This memo covers 10 crystals of space group P4mm. For each one the table gives the elastic constant C44 and minimum optical phonon frequency, calculated with MACE-MPA-0 in MACE.

```
crystal       C44 (GPa)  min. optical phonon at Γ (cm⁻¹)
Al2NiCu              79                           134.96
TiNbVCo9            139                           111.05
Mn2FeNi4Pt          120                           103.49
NiCu2Ag              71                            96.84
Al2CuPt              67                            95.59
TaAlCoRh             90                            90.86
Ga2Fe3Co3Ir2        119                            67.66
K2Ca2BiAs             9                            57.87
Ga2Fe3Co3Ag2         44                            45.34
Ta4CBr               26                            38.81
```

The data show a positive link between minimum optical phonon frequency and elastic constant C44, although some crystals may not follow it. One exception is NiCu2Ag: its minimum optical phonon frequency is higher than that of Ga2Fe3Co3Ir2 (96.84 cm⁻¹ against 67.66 cm⁻¹), yet its elastic constant C44 is lower (71 GPa against 119 GPa). Al2NiCu has the highest minimum optical phonon frequency in the table, at 134.96 cm⁻¹, and Ta4CBr the lowest minimum optical phonon frequency, at 38.81 cm⁻¹.